### Fermi velocity, formation energy and density for a set of crystals of space group P-6m2

The table below lists the Fermi velocity, formation energy and density of 13 crystals of space group P-6m2. I calculate all values with PBEsol in VASP.

\begin{tabular}{lrrr}
\hline
crystal & mean Fermi velocity (×10⁵ m/s) & formation energy (eV/atom) & density (g/cm³) \\
\hline
BaAlSi & 4.14 & -0.416 & 3.963 \\
SrTiN2 & 2.46 & -0.496 & 4.377 \\
BaAlGe & 4.36 & -0.506 & 4.772 \\
CuScO2 & 2.14 & -2.100 & 4.844 \\
BaAlSn & 4.85 & -0.496 & 5.020 \\
BaAlPb & 5.35 & -0.345 & 6.330 \\
LaGaCd & 3.75 & -0.490 & 7.281 \\
TaInS2 & 5.12 & -0.940 & 7.368 \\
CuPd2Sn & 6.21 & -0.133 & 9.315 \\
CuPd2Bi & 6.55 & 0.035 & 10.720 \\
AgAu2Sn & 7.57 & -0.002 & 12.190 \\
GaIr2Sn & 5.65 & -0.179 & 13.455 \\
PtRu3 & 5.00 & 0.002 & 15.031 \\
\hline
\end{tabular}

Of all the crystals here, AgAu2Sn comes out with the highest Fermi velocity (7.57 ×10⁵ m/s), while CuScO2 has the lowest (2.14 ×10⁵ m/s). Crystals with a higher Fermi velocity mostly have a higher formation energy as well, though not without exception.

TaInS2 and BaAlSi go against this: TaInS2 has the higher Fermi velocity (5.12 ×10⁵ m/s against 4.14 ×10⁵ m/s), yet its formation energy is lower, −0.940 eV/atom against −0.416 eV/atom. The crystals that contain tin (4 of them) have a mean Fermi velocity of 6.07 ×10⁵ m/s, the others one of 4.32 ×10⁵ m/s. With one element going down a group (BaAlSi 4.14 ×10⁵ m/s, BaAlGe 4.36 ×10⁵ m/s, BaAlSn 4.85 ×10⁵ m/s, BaAlPb 5.35 ×10⁵ m/s), the Fermi velocity rises step by step.